Results for crystals of two elements: volume per atom and maximum zone-centre phonon frequency without LO shift

In the table below are the volume per atom and maximum zone-centre phonon frequency without LO shift of 12 crystals of two elements. These values were not taken from elsewhere but calculated by us with PET-MAD-S 1.6+D3(BJ) in UPET 0.3.1.

| crystal | structure | volume per atom (Å³) | max. phonon at Γ, no LO shift (cm⁻¹) |
|---|---|---|---|
| Al2O3 | R3m | 8.98 | 875.48 |
| FeSi | P2_13 | 10.55 | 478.22 |
| SiO2 | I4/mcm | 12.27 | 1043.01 |
| GaSe | P-6m2 | 24.38 | 305.29 |
| SiS2 | Ibam | 24.64 | 625.80 |
| CdCl2 | R-3m | 24.68 | 235.10 |
| InS | R3m | 26.19 | 303.52 |
| ScAs | zinc blende | 27.49 | 256.34 |
| InAs | zinc blende | 27.99 | 210.87 |
| CdTe | zinc blende | 34.51 | 138.38 |
| BaSe | rock salt | 35.96 | 113.29 |
| K2Te | antifluorite | 43.93 | 117.12 |

The maximum zone-centre phonon frequency without LO shift ranges from 113.29 cm⁻¹ for BaSe up to 1043.01 cm⁻¹ for SiO2. The table suggests that a larger volume per atom goes, more often than not, with a lower maximum zone-centre phonon frequency without LO shift. This tendency does not hold everywhere. SiO2 has a larger volume per atom than Al2O3 (12.27 Å³ against 8.98 Å³), yet its maximum zone-centre phonon frequency without LO shift of 1043.01 cm⁻¹ is higher than the 875.48 cm⁻¹ of Al2O3. Although the volume per atom of SiS2 (24.64 Å³) is very close to that of CdCl2 (24.68 Å³), the two differ clearly in maximum zone-centre phonon frequency without LO shift, with 625.80 cm⁻¹ against 235.10 cm⁻¹. On average, the maximum zone-centre phonon frequency without LO shift is 715.68 cm⁻¹ among the 3 crystals that contain silicon, compared with 283.93 cm⁻¹ among the rest of the table.